## On the band gaps of crystals of space group P1 that contain phosphorus

The following table lists 9 crystals of space group P1 that contain phosphorus together with their band gaps, values that were obtained from r2SCAN calculations carried out in the unnamed code. The calculations start from crystal structures that had already been relaxed with PBEsol. The mean atomic mass listed in the table is not a result of the calculations but follows directly from the chemical formula.

| crystal | band gap (eV) | mean atomic mass (u) |
|---|---|---|
| Al2Ga3InAs4P2 | 1.546 | 62 |
| Al3Ga2InAs4P2 | 1.661 | 58 |
| Ni4Bi3AsP4 | 0.000 | 88 |
| In4B2As3P3 | 0.444 | 67 |
| Ni4BiAs3P4 | 0.000 | 66 |
| Zn4AsPH2O10 | 3.443 | 29 |
| MnIrB2P2 | 0.000 | 55 |
| Al3Ga2InAs2P4 | 1.705 | 51 |
| In4B2As5P | 0.281 | 74 |

The 3 crystals that contain boron have a mean band gap of 0.242 eV, while the remaining ones have a mean of 1.393 eV. As a rough tendency, rather than a strict rule, the mean atomic mass is lower for those crystals whose band gap is larger.

An exception can be seen in In4B2As3P3 compared with MnIrB2P2, since In4B2As3P3 has a larger band gap (0.444 eV as opposed to 0.000 eV) but a higher mean atomic mass (67 u as opposed to 55 u). The comparison of In4B2As5P with Ni4BiAs3P4 gives a further exception. Here the larger band gap belongs to In4B2As5P (0.281 eV, against 0.000 eV for Ni4BiAs3P4), while the mean atomic mass of In4B2As5P, at 74 u, is higher than the 66 u found for Ni4BiAs3P4.